### Density of states near the Fermi level and work function of films with (010) faces that contain germanium

Calculated values of density of states near the Fermi level and work function are given below for 9 films with (010) faces that contain germanium. All were obtained with LDA using GPAW. The crystal structures were relaxed beforehand with PBEsol.

| crystal | crystal structure | film | DOS within 0.2 eV of the Fermi level (states/eV per atom) | work function (eV) |
|---|---|---|---|---|
| Ti5Al2Ge8(010) | – | 11 Å, Al at the surface | 0.70 | 4.6 |
| TaWSi2Ge2(010) | Amm2 | 7.0 Å | 0.67 | 4.6 |
| W3Si4Ge2(010) | Fmm2 | 13.8 Å | 0.53 | 4.6 |
| Si3GeSn6Pb2(010) | – | 8 Å, Pb at the surface | 0.46 | 4.2 |
| PdPt5Ge3(010) | Amm2 | 5.9 Å | 0.41 | 5.4 |
| Ni2Pt2Si3Ge(010) | – | 11 Å, Ge at the surface | 0.39 | 4.9 |
| Pt2SiGe(010) | P2_1/m | 7.3 Å | 0.39 | 5.0 |
| CoNiSiGe(010) | Pmc2_1 | 11.6 Å | 0.36 | 4.6 |
| Si3Ge3PbC(010) | Cm | 7.7 Å | 0.27 | 4.0 |

The highest density of states near the Fermi level in the table is found for Ti5Al2Ge8(010) (0.70 states/eV per atom), the lowest for Si3Ge3PbC(010) (0.27 states/eV per atom). No systematic connection is found between the density of states near the Fermi level and the work function of the crystals listed.